This table gathers calculated values of the band gap, ionisation energy and electron affinity for 6 films with (11-20) faces that contain hydrogen. All of them come from PBE calculations run in VASP. A prior relaxation with PBEsol provided the crystal structures on which these calculations are based.

```
crystal	crystal structure	film	band gap (eV)	ionisation energy (eV)	electron affinity (eV)
BaAlSiH(11-20)	P3m1	10.8 Å	0.499	3.71	3.206
Y2H2C(11-20)	P-3m1	3.6 Å	0.875	2.57	1.700
Sr2PH(11-20)	P3m1	8.8 Å	1.362	3.26	1.899
AlH3(11-20)	R-3c	8.8 Å	2.227	6.53	4.308
AgHF2(11-20)	R-3m	3.7 Å	2.527	6.42	3.889
Na2HCl(11-20)	R-3m	7.4 Å	3.319	4.82	1.500
```

Looking at the electron affinity column, AlH3(11-20) stands at the top with 4.308 eV, whereas Na2HCl(11-20), at 1.500 eV, has the smallest electron affinity of the table. In general, a higher ionisation energy goes along with a larger electron affinity in these crystals, with some exceptions. The comparison between Na2HCl(11-20) and Sr2PH(11-20) departs from this pattern, since Na2HCl(11-20) has the higher ionisation energy, 4.82 eV against 3.26 eV, while its electron affinity is smaller, 1.500 eV against 1.899 eV.